**Crystals of space group P4/nmm: minimum optical phonon frequency and elastic constant C33**

We calculated the minimum optical phonon frequency and elastic constant C33 for 6 crystals of space group P4/nmm using PET-MAD-S 1.6+D3(BJ) in UPET, and the results are gathered in the table. Keep in mind that the mean atomic mass is simply worked out from the formula and is not an output of the calculations.

```
crystal  min. optical phonon at Γ (cm⁻¹)  mean atomic mass (u)  C33 (GPa)
BaPbF4                                30                  70.1         25
KAgTe                                 34                  91.5         44
BaLiTeF                               73                  72.7         52
KNaSe                                 84                  47.0         41
NaLiSe                               108                  36.3         59
YScN2                                136                  40.5        352
```

Of all entries, YScN2 has the highest minimum optical phonon frequency (136 cm⁻¹) and BaPbF4 has the lowest minimum optical phonon frequency (30 cm⁻¹). Looking down the table, you will see that a higher minimum optical phonon frequency mostly comes with a higher elastic constant C33, although not in every case. A case that breaks the pattern is KAgTe. Its elastic constant C33 of 44 GPa is higher than the 41 GPa of KNaSe, and yet its minimum optical phonon frequency, at 34 cm⁻¹, is lower than the 84 cm⁻¹ of KNaSe.